Here we list density of states near the Fermi level and Fermi velocity for 8 crystals of space group I4/mmm that contain gold. The calculations used r2SCAN and were run in GPAW. The structures used here come from an earlier relaxation with PBEsol. Note on mean atomic mass: it is derived from the formula alone.

| crystal | DOS within 0.2 eV of the Fermi level (states/eV per atom) | mean atomic mass (u) | mean Fermi velocity (×10⁵ m/s) |
|---|---|---|---|
| Au | 0.3 | 196.97 | 14.693 |
| AlAu2 | 0.2 | 140.31 | 12.338 |
| BeAu2 | 0.2 | 134.32 | 11.801 |
| Cu2Au | 0.3 | 108.02 | 10.897 |
| Ni2Au | 0.9 | 104.79 | 3.256 |
| TiAu2 | 0.4 | 147.27 | 3.213 |
| HfAu2 | 0.5 | 190.81 | 3.130 |
| ZrAu2 | 0.5 | 161.72 | 2.546 |

Sorting by Fermi velocity roughly reverses the order by density of states near the Fermi level. Crystals with a higher Fermi velocity mostly have a lower density of states near the Fermi level. One exception is Au. It has a higher Fermi velocity than BeAu2 (14.693 ×10⁵ m/s against 11.801 ×10⁵ m/s), but its density of states near the Fermi level is higher (0.3 states/eV per atom against 0.2 states/eV per atom). Ni2Au and TiAu2 have nearly the same Fermi velocity (3.256 ×10⁵ m/s and 3.213 ×10⁵ m/s). Their density of states near the Fermi level differs clearly: 0.9 states/eV per atom against 0.4 states/eV per atom.